# Calculated surface energy and mean nearest-neighbour distance of films that contain scandium

Using MACE and MACE-MPA-0, we calculated the surface energy and mean nearest-neighbour distance for 9 films that contain scandium, and the table shows the results.

```
crystal,crystal structure,film,surface energy (J/m²),mean nearest-neighbour distance (Å)
ScNb(11-20),WC type,9.2 Å,1.28,2.82
Sc2InN3(10-10),P-3m1,11.1 Å,2.28,2.14
ScAlAg2(110),Heusler,4.6 Å,1.00,2.86
ScInO3(11-20),R3c,8.1 Å,1.31,2.07
MgSc(110),CsCl type,7.6 Å,0.99,3.04
ScVAl2(110),Pmmm,9.1 Å,1.18,2.62
YScAlN3(11-20),P3m1,6.3 Å,1.56,2.00
ScN(001),rock salt,6.8 Å,1.36,2.19
Sc3RuC4(100),Immm,8.2 Å,1.76,1.85
```

Of all the crystals here, Sc2InN3(10-10) has the highest surface energy (2.28 J/m²) and MgSc(110) the lowest (0.99 J/m²). The mean nearest-neighbour distance generally moves against the surface energy. Crystals with a higher surface energy mostly show a smaller mean nearest-neighbour distance, even if not all of them do. The trend does not hold for Sc2InN3(10-10) and YScAlN3(11-20). With 2.28 J/m² against 1.56 J/m², Sc2InN3(10-10) is the one whose surface energy is higher, but its mean nearest-neighbour distance is larger (2.14 Å against 2.00 Å). Averaged over the 3 crystals that contain nitrogen, the surface energy is 1.73 J/m². Averaged over all the others, it is 1.25 J/m².